## Table of effective electron mass, minimum direct gap and effective hole mass for sheets that contain zinc

The table below lists effective electron mass, minimum direct gap and effective hole mass for 7 sheets that contain zinc. These are calculated values, obtained with PBE+D3(BJ) using VASP.

| crystal | form | electron mass (mₑ) | minimum direct gap (eV) | hole mass (mₑ) |
|---|---|---|---|---|
| ZnSn3O4 | single layer | 0.8 | 2.626 | 4.3 |
| Mg2ZnCl6 | single layer | 0.7 | 5.124 | 1.4 |
| ZnSn7O8 | 2 layers | 0.6 | 1.364 | 1.9 |
| ZnSnTe2 | single layer | 0.3 | 1.168 | 0.2 |
| ZnCd3Se4 | 2 layers | 0.2 | 1.432 | 0.6 |
| ZnGa2S4 | single layer | 0.2 | 1.378 | 0.6 |
| Zn2PI | 2 layers | 0.2 | 1.038 | 0.2 |

Mg2ZnCl6 has the largest minimum direct gap, at 5.124 eV, while Zn2PI has the smallest, at 1.038 eV. Crystals with a larger minimum direct gap tend to have a larger effective hole mass as well, though this is a tendency rather than a strict rule. ZnCd3Se4 and ZnSn7O8 are a case where the trend breaks. Although ZnCd3Se4 has the larger minimum direct gap, at 1.432 eV versus 1.364 eV, its effective hole mass is smaller, at 0.6 mₑ versus 1.9 mₑ.